**Calculated mean nearest-neighbour distance and Drude plasma energy of crystals of three elements**

We report the calculated mean nearest-neighbour distance and Drude plasma energy of 12 crystals of three elements. All values come from r2SCAN runs in the unnamed code.

| crystal | structure | mean nearest-neighbour distance (Å) | Drude plasma energy (eV) |
|---|---|---|---|
| Ag2AuSn | P-6m2 | 2.910 | 8.38 |
| InCuAg2 | P-6m2 | 2.757 | 7.59 |
| GaAlSb2 | C222 | 2.811 | 7.39 |
| TaNbAg2 | P4/mmm | 2.788 | 6.92 |
| AlRu3W2 | P4/mmm | 2.635 | 6.33 |
| Ta2IrW | Heusler | 2.771 | 5.35 |
| TiTaMo | I4mm | 2.727 | 5.35 |
| AuPd2Sn | P-6m2 | 2.701 | 5.02 |
| BaZn3Ga | I4mm | 2.787 | 4.87 |
| ZrWGe2 | P-6m2 | 2.571 | 4.65 |
| InNi3Sn2 | P6/mmm | 2.612 | 4.48 |
| NiIrGe | P4/nmm | 2.394 | 3.67 |

At the extremes of Drude plasma energy lie Ag2AuSn, with 8.38 eV, and NiIrGe, with 3.67 eV. In most cases, the mean nearest-neighbour distance is larger where the Drude plasma energy is higher. AlRu3W2 departs from this trend: its Drude plasma energy of 6.33 eV exceeds the 4.87 eV of BaZn3Ga, yet its mean nearest-neighbour distance of 2.635 Å is smaller than the 2.787 Å of BaZn3Ga. For the 3 crystals that contain silver, the Drude plasma energy averages 7.63 eV, compared with 5.23 eV for the rest.